Overview of change in volume per atom and distance to the site's neighbours in point defects in crystals that contain oxygen

The table below lists the change in volume per atom and distance to the site's neighbours of 6 point defects in crystals that contain oxygen, all calculated with r2SCAN in the unnamed code.

```
crystal       crystal structure                      defect  change in volume (%)  mean distance to neighbours (Å)
SiGeO4                   P2_1/c                    16.7% Sb                   5.6                           2.0295
Ca2SiO4                  I4/mmm  Sb-doped, cell of 35 atoms                   7.1                           2.0356
LaAlO3                     R-3c  As-doped, cell of 40 atoms                   3.6                           2.0722
ZnO                 zinc blende  Ru-doped, cell of 32 atoms                   1.9                           2.1127
In2O3                       R3m  Ce-doped, cell of 35 atoms                   2.3                           2.1774
La2Zn2SbAsO2               P4mm                    6.25% Ga                   0.3                           2.8333
```

In this set, La2Zn2SbAsO2 with 6.25% Ga has the smallest change in volume per atom, at 0.3 %, and Sb-doped Ca2SiO4 the largest change in volume per atom, at 7.1 %. Broadly speaking, crystals whose change in volume per atom is larger mostly have a smaller distance to the site's neighbours. This does not hold for Sb-doped Ca2SiO4 and SiGeO4 with 16.7% Sb. The change in volume per atom of Sb-doped Ca2SiO4 is larger (7.1 % against 5.6 %), but its distance to the site's neighbours of 2.0356 Å is larger than the 2.0295 Å of SiGeO4 with 16.7% Sb.